Films that contain phosphorus, with calculated surface energy, density of states near the Fermi level, work function and band gap

Below are 13 films that contain phosphorus. For each, the table gives surface energy, density of states near the Fermi level, work function and band gap as calculated with PBE in the unnamed code.

| crystal | crystal structure | film | surface energy (J/m²) | DOS within 0.2 eV of the Fermi level (states/eV per atom) | work function (eV) | band gap (eV) |
|---|---|---|---|---|---|---|
| Ta2AsP(010) | Imm2 | 6.8 Å | 2.425 | 0.54 | 4.7 | 0.000 |
| TaNbAsP(100) | Imm2 | 5.1 Å | 2.404 | 0.82 | 4.6 | 0.000 |
| MoP(11-20) | WC type | 11.3 Å | 2.388 | 0.74 | 4.6 | 0.000 |
| TaNb2P3(11-20) | P-6m2 | 6.7 Å | 2.362 | 0.64 | 4.1 | 0.000 |
| Nb2AsP(010) | Imm2 | 6.9 Å | 2.355 | 0.60 | 4.6 | 0.000 |
| WP(001) | Pnma | 6.3 Å | 2.169 | 0.83 | 4.9 | 0.000 |
| Nb4PC2S(11-20) | P-6m2 | 6.6 Å | 2.155 | 0.71 | 4.1 | 0.000 |
| NiMoP2(10-10) | P6_3/mmc | 11.6 Å | 1.614 | 0.46 | 4.9 | 0.000 |
| Ru2SbP(100) | Pmn2_1 | 6.3 Å | 1.172 | 0.59 | 4.8 | 0.000 |
| Sr2Cu6P5(101) | I4/mmm | 12.2 Å | 0.795 | 0.27 | 4.0 | 0.000 |
| AlBP2(100) | C2/m | 11.8 Å | 0.706 | 0.25 | 5.3 | 0.000 |
| Li2AuP(0001) | P6_3/mmc | 11.7 Å | 0.394 | 0.08 | 1.9 | 0.000 |
| In2SbP(11-20) | R-3m | 4.0 Å | 0.355 | 0.29 | 4.6 | 0.000 |

The surface energy of Ta2AsP(010) is 2.425 J/m², the highest here. The surface energy of In2SbP(11-20) is 0.355 J/m², the lowest here. A higher surface energy mostly goes with a higher density of states near the Fermi level in this table.

An example that breaks the trend is Ta2AsP(010), whose surface energy of 2.425 J/m² is higher than the 2.169 J/m² of WP(001), but whose density of states near the Fermi level of 0.54 states/eV per atom is lower than the 0.83 states/eV per atom of WP(001). Mean surface energy: 2.397 J/m² for the 3 crystals that contain tantalum, 1.410 J/m² for the rest.